## Band gap and formation energy for a set of crystals that contain calcium

The band gap and formation energy of 13 crystals that contain calcium were calculated with GPAW 26.7.0 at the PBE+D3(BJ) level and are collected in the table. The mean atomic mass is not a calculated result but follows from the formula.

| crystal | structure | mean atomic mass (u) | band gap (eV) | formation energy (eV/atom) |
|---|---|---|---|---|
| CaHg2Sb2 | I4/mmm | 136.96 | 0.0 | -0.24 |
| CaYH2N | P-6m2 | 29.00 | 0.0 | -0.39 |
| CaB2I8 | P-3m1 | 97.90 | 1.3 | -0.58 |
| CaCu2P2 | I4/mmm | 45.82 | 0.0 | -0.62 |
| CaPb3I8 | P-3m1 | 139.74 | 2.6 | -1.20 |
| CaMgPCl | R3m | 32.70 | 1.9 | -1.47 |
| CaCdH4O4 | P2/m | 22.05 | 2.7 | -1.50 |
| Ca4BiI5 | I4/mmm | 100.38 | 1.7 | -1.61 |
| Ca3PbO | Pm-3m | 68.69 | 0.0 | -1.65 |
| Ca4SbI5 | I4/mmm | 91.66 | 1.8 | -1.65 |
| Ca4AsI5 | I4/mmm | 86.97 | 1.9 | -1.71 |
| CaPbF4 | P4/nmm | 53.88 | 4.1 | -2.97 |
| SrCaF4 | P4/nmm | 33.95 | 5.4 | -3.63 |

CaHg2Sb2 has the highest formation energy in the table (-0.24 eV/atom), and SrCaF4 the lowest formation energy (-3.63 eV/atom). In most cases a crystal with a larger band gap has a lower formation energy. One exception is CaPb3I8, whose band gap of 2.6 eV is larger than the 0.0 eV of Ca3PbO, whilst its formation energy, -1.20 eV/atom, is higher than -1.65 eV/atom. The series Ca4AsI5 -1.71 eV/atom, Ca4SbI5 -1.65 eV/atom, Ca4BiI5 -1.61 eV/atom changes one element down a group, and the formation energy increases each time.